Crystals of space group P6_3/mmc and their band gap and effective electron mass

For 6 crystals of space group P6_3/mmc, the band gap and effective electron mass given below were obtained from GLLB-SC calculations carried out in GPAW 26.7.0. The calculations were performed on structures relaxed beforehand with PBE+D3(BJ). No calculation is needed for the mean atomic mass, which follows from the composition given by the formula.

| crystal | mean atomic mass (u) | band gap (eV) | electron mass (mₑ) |
|---|---|---|---|
| WSe2 | 113.93 | 1.3 | 0.5 |
| MoSe2 | 84.63 | 1.2 | 0.5 |
| WS2 | 82.65 | 1.4 | 0.5 |
| MoS2 | 53.36 | 1.2 | 0.6 |
| GaS | 50.89 | 2.6 | 0.6 |
| AlB2N3 | 15.10 | 5.3 | 1.0 |

A larger band gap is, for most entries, accompanied by a lower mean atomic mass. WSe2 and MoS2 run counter to this tendency. With 1.3 eV, WSe2 has a larger band gap than MoS2 with 1.2 eV, but a higher mean atomic mass: 113.93 u compared with 53.36 u.